## Table of density of states near the Fermi level, mean nearest-neighbour distance and density for crystals that contain molybdenum

The density of states near the Fermi level, mean nearest-neighbour distance and density given here for 10 crystals that contain molybdenum came from HISS calculations run in the unnamed plane-wave code.

| crystal | structure | DOS within 0.2 eV of the Fermi level (states/eV per atom) | mean nearest-neighbour distance (Å) | density (g/cm³) |
|---|---|---|---|---|
| Ru3Mo | P6_3/mmc | 0.75 | 2.65 | 12.243 |
| NiMo3 | Pm-3n | 0.71 | 2.48 | 10.292 |
| TaMoSi | Fmmm | 0.54 | 2.55 | 11.289 |
| Mo3Si | Pm-3n | 0.34 | 2.49 | 9.235 |
| MoAs | P6_3/mmc | 0.29 | 2.52 | 9.101 |
| MoP | P6_3/mmc | 0.29 | 2.42 | 7.559 |
| MoB | I4_1/amd | 0.26 | 2.07 | 8.838 |
| MoN | P6_3/mmc | 0.25 | 2.13 | 9.441 |
| NbMoSi | P-62m | 0.24 | 2.54 | 7.993 |
| MoC | WC type | 0.14 | 2.17 | 8.961 |

In most pairs of crystals, the one with the higher density of states near the Fermi level also had the higher density. An example that did not follow was MoP against MoC. The density of states near the Fermi level was 0.29 states/eV per atom for MoP and 0.14 states/eV per atom for MoC, yet the density of MoP (7.559 g/cm³) was lower than that of MoC (8.961 g/cm³). Likewise, MoAs had a higher density of states near the Fermi level than MoN, 0.29 states/eV per atom compared with 0.25 states/eV per atom. Its density, at 9.101 g/cm³, was nevertheless lower than the 9.441 g/cm³ recorded for MoN. The density was highest for Ru3Mo and lowest for MoP, with values of 12.243 g/cm³ and 7.559 g/cm³. The series MoN 9.441 g/cm³, MoP 7.559 g/cm³, MoAs 9.101 g/cm³ differed in only one element, taken from successive rows of one group, yet its density followed no single direction.